The following entries cover 9 crystals that contain iridium. Their volume per atom and density are calculated values, obtained with PBEsol in VASP. Mean atomic masses are derived from the formulae, not from the calculations.

| crystal | structure | volume per atom (Å³) | mean atomic mass (u) | density (g/cm³) |
|---|---|---|---|---|
| IrBi2 | P2_1/c | 24.57 | 203 | 13.744 |
| IrW | CsCl type | 15.25 | 188 | 20.479 |
| AgIr | P4/mmm | 15.32 | 150 | 16.267 |
| Mn3Ir3Sn2 | P4mm | 14.78 | 122 | 13.748 |
| VIr | Cmmm | 13.38 | 122 | 15.090 |
| Al4Pt3Ir | R3 | 14.32 | 111 | 12.834 |
| IrRuSiGe | Pmn2_1 | 14.09 | 99 | 11.613 |
| NiPt2IrSi4 | Pm | 13.98 | 94 | 11.187 |
| Co3IrSi8 | Cmmm | 13.15 | 49 | 6.246 |

On the whole, the mean atomic mass is higher where the volume per atom is larger. The tendency does not hold for IrRuSiGe and VIr. With a volume per atom of 14.09 Å³, IrRuSiGe exceeds VIr (13.38 Å³), while its mean atomic mass of 99 u is lower than the 122 u of VIr.